**Crystals that contain lead and their minimum direct gaps**

I calculated the minimum direct gaps of 10 crystals that contain lead with PBE, running CP2K, and set out the values in the table below. The crystal structures used here had previously been relaxed with PBEsol. Unlike the other columns, the mean atomic mass requires no calculation of the kind described here, since it is fixed by the formula.

\begin{tabular}{lrrr}
\hline
crystal & structure & minimum direct gap (eV) & mean atomic mass (u) \\
\hline
Si14GePb & P-42m & 0.2 & 42.06 \\
Mg2ZrPbO6 & Fm-3m & 0.6 & 44.30 \\
CdPb3Te4 & C2/m & 1.0 & 155.55 \\
Zr2GePbO6 & P4/mmm & 1.9 & 55.83 \\
In2Pb3O5F2 & I4/mmm & 2.2 & 80.77 \\
Ag2PbP2O7 & P-1 & 2.2 & 49.74 \\
HfTi2Pb3O9 & Cm & 2.4 & 69.32 \\
ZrGa2PbO6 & R32 & 2.6 & 53.39 \\
Li8PbO6 & R-3 & 2.8 & 23.91 \\
LaTa3Pb3O12 & R3m & 3.1 & 78.70 \\
\hline
\end{tabular}

The largest minimum direct gap in the table belongs to LaTa3Pb3O12 and the smallest to Si14GePb. The mean atomic mass gives little indication of the minimum direct gap here. The two do not appear to be related in any clear way.